We calculated the transverse speed of sound and Young's modulus of 10 crystals that contain copper with MACE-MPA-0, using MACE, and collect the results here. Unlike the other columns, the mean atomic mass is taken from the formula rather than calculated.

```
crystal,transverse speed of sound (km/s),mean atomic mass (u),Young's modulus (GPa)
CuRh (Pmma),2.425,83.23,164.02
InCuSnO4 (Imma),2.047,51.58,74.79
Al8CoCu3 (C2),3.005,38.79,106.93
Ni2CuO3 (Cmmm),3.719,38.15,239.33
BaLiCuO2 (Imma),2.108,47.96,57.96
CuPd3 (I4/mmm),2.138,95.70,133.09
CuPtMo6 (Pm-3),2.699,104.29,224.38
Hf2FeCuO6 (R3),2.352,57.24,120.19
CdCu2GeSe2S2 (C2),2.084,66.77,58.16
ScGaCu2O4 (P312),3.027,38.22,126.45
```

In this table, Ni2CuO3 has the highest transverse speed of sound, at 3.719 km/s, and InCuSnO4 the lowest, at 2.047 km/s. The Young's modulus and the transverse speed of sound tend to move in the same direction here, so crystals with a higher Young's modulus generally have a higher transverse speed of sound. One exception is CuPd3, with a Young's modulus of 133.09 GPa and a transverse speed of sound of 2.138 km/s, compared with Al8CoCu3, with a Young's modulus of 106.93 GPa and a transverse speed of sound of 3.005 km/s. Its Young's modulus is higher, but its transverse speed of sound is lower.